Sheets that contain selenium and their ionisation energy, band gap and electron affinity

I ran PBE calculations in CP2K for 7 sheets that contain selenium. The table gives their ionisation energy, band gap and electron affinity. The crystal structures had been relaxed beforehand with PBEsol, a different method from the one used here.

```
crystal,ionisation energy (eV),band gap (eV),electron affinity (eV)
Sb4Se5S,5.4,0.51,4.88
Ga2InSe3,5.6,1.81,3.80
Bi6Te6SeS2,4.7,0.99,3.70
HfTiSe2S2,5.6,0.00,5.53
As4Se5S,5.3,0.73,4.58
Hf3SnSe7S,5.8,0.23,5.61
Bi4Se5S,6.0,0.88,5.10
```

For electron affinity, Hf3SnSe7S is at the top with 5.61 eV. Bi6Te6SeS2 is at the bottom with 3.70 eV. Crystals with a larger band gap mostly have a smaller electron affinity. It is a tendency, not a strict rule. Ga2InSe3 and Bi6Te6SeS2 go against this. Ga2InSe3 has the larger band gap, 1.81 eV against 0.99 eV. Yet its electron affinity is larger, 3.80 eV against 3.70 eV.